## Densities across crystals of two elements

Logged here are 10 crystals of two elements with their densities, computed at the SevenNet-l3i5 level using SevenNet. The column of mean atomic mass comes from the chemical formula, not from the calculations.

| crystal | structure | density (g/cm³) | mean atomic mass (u) |
|---|---|---|---|
| LaPt5 | P6/mmm | 16.13 | 185.7 |
| NaH | rock salt | 1.42 | 12.0 |
| RuSi | CsCl type | 8.44 | 64.6 |
| ZrZn2 | cubic Laves | 7.23 | 74.0 |
| FeGe | P2_13 | 8.41 | 64.2 |
| InAg3 | Cu3Au type | 9.53 | 109.6 |
| Mg7Ti | P-6m2 | 2.06 | 27.3 |
| Si7C | P-43m | 2.42 | 26.1 |
| YZn | CsCl type | 5.57 | 77.1 |
| Fe2P | antifluorite | 6.58 | 47.6 |

There is a general tendency in the table for a higher mean atomic mass to go with a higher density, although it does not hold for every pair. Compare YZn and FeGe. Although YZn has the higher mean atomic mass (77.1 u, with 64.2 u for FeGe), its density is lower, at 5.57 g/cm³ against 8.41 g/cm³. Why is YZn less dense than FeGe when its atoms are heavier? Its volume per atom is 23.0 Å³, against 12.7 Å³, and that more than cancels the extra mass. For density, the extremes are LaPt5 at 16.13 g/cm³ and NaH at 1.42 g/cm³, the former being the highest and the latter the lowest in the set.